### Crystals of four elements: calculated mean nearest-neighbour distance, density of states near the Fermi level and density

For 15 crystals of four elements, the mean nearest-neighbour distance, density of states near the Fermi level and density were calculated with PBEsol in VASP. The values are collected in the following table.

| crystal | structure | mean nearest-neighbour distance (Å) | DOS within 0.2 eV of the Fermi level (states/eV per atom) | density (g/cm³) |
|---|---|---|---|---|
| Mg2AgH3O | P4/mmm | 2.01 | 0.1 | 3.725 |
| Zr2HfTi2N5 | Immm | 2.18 | 0.4 | 8.093 |
| TiTaCo5Ru | Pmm2 | 2.52 | 1.2 | 11.046 |
| CoPdSiGe | Pm | 2.33 | 0.3 | 8.170 |
| NiPdIr2Ge4 | Pm | 2.43 | 0.2 | 11.622 |
| Ag2Pt2WMo3 | Pmm2 | 2.71 | 0.6 | 14.642 |
| Ti4AlCdC2 | P-6m2 | 2.31 | 0.5 | 5.225 |
| Rb2MnAgF6 | Fm-3m | 2.20 | 0.2 | 4.727 |
| TaAlCoIr | P4mm | 2.54 | 0.6 | 14.079 |
| CoCuAgSn | Pmmm | 2.63 | 0.7 | 9.999 |
| NiAg2GeTe4 | I-42m | 2.62 | 0.8 | 7.773 |
| ScMnBC | P4mm | 1.84 | 0.7 | 4.779 |
| SrCaAu4As4 | C2/m | 2.66 | 0.2 | 9.518 |
| TaVMo2P4 | Pmm2 | 2.43 | 0.4 | 8.011 |
| VZnCu2S4 | I-4 | 2.25 | 0.3 | 4.302 |

In general, a higher density goes with a larger mean nearest-neighbour distance, although the trend is not strict. The trend does not hold for NiPdIr2Ge4 and NiAg2GeTe4. Although the density of NiPdIr2Ge4 is higher, at 11.622 g/cm³ compared with 7.773 g/cm³, its mean nearest-neighbour distance is smaller: 2.43 Å against 2.62 Å. The mean nearest-neighbour distance ranges from 1.84 Å for ScMnBC to 2.71 Å for Ag2Pt2WMo3.